## Calculated distance to the site's neighbours and change in volume per atom of point defects in crystals that contain gallium

For 11 point defects in crystals that contain gallium, the distance to the site's neighbours and change in volume per atom were computed with PBE+D3(BJ) using GPAW, and the results are collected in the following table.

```json
[
  {"crystal": "GaSe", "crystal structure": "P6_3mc", "defect": "4.17% Fe", "mean distance to neighbours (Å)": 2.4052, "change in volume (%)": -0.6},
  {"crystal": "Ga3Te2Se", "crystal structure": "C2/m", "defect": "Fe-doped, cell of 36 atoms", "mean distance to neighbours (Å)": 2.4822, "change in volume (%)": -0.8},
  {"crystal": "GaInSe2", "crystal structure": "P-3m1", "defect": "Zn-doped, −1.2% biaxial strain in the (0001) plane, cell of 32 atoms", "mean distance to neighbours (Å)": 2.4954, "change in volume (%)": -1.8},
  {"crystal": "Ga2TeS", "crystal structure": "P-6m2", "defect": "25% Zn, +1.5% biaxial strain in the (0001) plane", "mean distance to neighbours (Å)": 2.5437, "change in volume (%)": -1.2},
  {"crystal": "Ga3InSe4", "crystal structure": "P3m1", "defect": "Ge-doped, cell of 32 atoms", "mean distance to neighbours (Å)": 2.5474, "change in volume (%)": 0.5},
  {"crystal": "Ga2TeSe", "crystal structure": "P3m1", "defect": "3.12% Zn", "mean distance to neighbours (Å)": 2.5614, "change in volume (%)": -0.7},
  {"crystal": "Ga3InSe3S", "crystal structure": "P3m1", "defect": "Sb-doped, cell of 32 atoms", "mean distance to neighbours (Å)": 2.5804, "change in volume (%)": 0.3},
  {"crystal": "Ga4TeSe3", "crystal structure": "P3m1", "defect": "Cl-doped, cell of 32 atoms", "mean distance to neighbours (Å)": 2.5912, "change in volume (%)": 0.1},
  {"crystal": "GaTe", "crystal structure": "P6_3/mmc", "defect": "Ge-doped, cell of 32 atoms", "mean distance to neighbours (Å)": 2.6899, "change in volume (%)": 0.0},
  {"crystal": "GaS", "crystal structure": "P6_3mc", "defect": "Bi-doped, cell of 48 atoms", "mean distance to neighbours (Å)": 2.7460, "change in volume (%)": 2.3},
  {"crystal": "GaSbTe3", "crystal structure": "R3m", "defect": "14.3% Pb", "mean distance to neighbours (Å)": 3.1045, "change in volume (%)": 1.9}
]
```

A broad positive relation between change in volume per atom and distance to the site's neighbours is observed: a larger change in volume per atom mostly goes with a larger distance to the site's neighbours. Compare GaSe with 4.17% Fe and Ga2TeS with 25% Zn: the change in volume per atom is larger for GaSe with 4.17% Fe (-0.6 % against -1.2 %), whereas the distance to the site's neighbours of GaSe with 4.17% Fe is smaller (2.4052 Å against 2.5437 Å). This does not follow the tendency. A further exception is found for Ge-doped Ga3InSe4 and Ge-doped GaTe: Ge-doped Ga3InSe4 has the larger change in volume per atom (0.5 % against 0.0 %), yet its distance to the site's neighbours is smaller than that of Ge-doped GaTe (2.5474 Å against 2.6899 Å). A mean change in volume per atom of -0.4 % is obtained for the 7 crystals that contain selenium, compared with 0.8 % for the others.